I ran LDA calculations in SIESTA for 14 crystals that contain palladium, and the table gives their density, Fermi velocity and density of states near the Fermi level. I did not calculate the mean atomic mass. It comes directly from the chemical formula.

```
crystal    structure  density (g/cm³)  mean Fermi velocity (×10⁵ m/s)  mean atomic mass (u)  DOS within 0.2 eV of the Fermi level (states/eV per atom)
PdPt3     Cu3Au type           19.701                            3.16                 172.9                                                        1.7
TaPd          P4/mmm           15.580                            5.39                 143.7                                                        0.7
InAuPd2      Heusler           13.641                            9.34                 131.2                                                        0.4
PdTe2      CdI2 type            8.399                            6.93                 120.5                                                        0.5
PdSb       NiAs type            9.458                            8.26                 114.1                                                        0.4
NbPd3         I4/mmm           11.710                            4.69                 103.0                                                        0.5
NiPd2Sn       P4/mmm           11.262                            1.75                  97.6                                                        0.4
PdSe       NiAs type            8.623                            4.66                  92.7                                                        0.5
NiCuPdSn        Pmmm           10.576                            6.00                  86.8                                                        0.4
MnCoPd2         C2/m           10.518                            2.65                  81.7                                                        1.2
LiPd2Ge      Heusler            9.218                            7.39                  73.1                                                        0.4
PdSi       CsCl type            8.176                            8.98                  67.3                                                        0.3
Sc2ZnPd      Heusler            6.429                            4.36                  65.4                                                        0.6
Li2AlPd        F-43m            4.577                            8.70                  36.8                                                        0.4
```

The mean atomic mass and the density tend to move together in this set: crystals with a higher mean atomic mass usually have a higher density. The tendency does not hold for PdTe2 and NiCuPdSn. With 120.5 u against 86.8 u, PdTe2 has the higher mean atomic mass, but its density, 8.399 g/cm³, is lower than that of NiCuPdSn, 10.576 g/cm³. Although the atoms of PdTe2 are heavier, it is less dense than NiCuPdSn. The reason is the volume per atom: 23.8 Å³ for PdTe2 against 13.6 Å³ for NiCuPdSn. Of the crystals in the table, PdPt3 has the highest density, at 19.701 g/cm³, and Li2AlPd has the lowest density, at 4.577 g/cm³.

As a rule, LDA underestimates volumes slightly, and the densities come out slightly too high.